## Computed maximum atomic spin moments for a set of crystals of space group Fdd2

For 10 crystals of space group Fdd2, the maximum atomic spin moments were calculated with r2SCAN, using VASP. The table collects the results. The crystal structures had been relaxed with PBE+U before these calculations. Unlike the other columns, the mean atomic mass comes from the chemical formula, not from the calculations.

```
crystal,mean atomic mass (u),max. spin moment of an atom (μB)
Mn3PbSO8,40.9,4.42
Na2ZnCr2O6,28.3,1.92
Mn2Co2O7,30.9,2.64
Na2FeGe2O6,31.2,3.58
Cs2CoC2O6,40.4,2.63
MnAg2Ge2O6,46.5,4.47
K2NiC2O6,23.4,1.67
Rb2CoC2O6,31.8,2.66
Mn3SnSeO8,37.7,3.69
K2CoC2O6,23.4,2.66
```

- There is a tendency for the maximum atomic spin moment to be larger in crystals whose mean atomic mass is higher.
- The tendency does not hold for Cs2CoC2O6 and Na2FeGe2O6. The mean atomic mass of Cs2CoC2O6 is higher (40.4 u against 31.2 u), but its maximum atomic spin moment is smaller (2.63 μB against 3.58 μB).
- MnAg2Ge2O6 has the largest maximum atomic spin moment in the table, 4.47 μB, and K2NiC2O6 has the smallest, at 1.67 μB.